All values below come from r2SCAN+D3(BJ) calculations in the unnamed plane-wave code and give the energy above the bulk and electron affinity of 7 single layers that contain bromine.

```
crystal	energy above the bulk (J/m²)	electron affinity (eV)
IrBr3	0.24	3.90
CaHBr	0.29	2.42
BiBrO	0.31	4.68
CdBr2	0.19	3.60
AuBr	0.27	3.21
Nb2SeS3Br4	0.26	4.16
NbBr2O	0.24	4.82
```

The electron affinity ranges from 2.42 eV for CaHBr to 4.82 eV for NbBr2O. No clear trend links electron affinity to energy above the bulk in this table.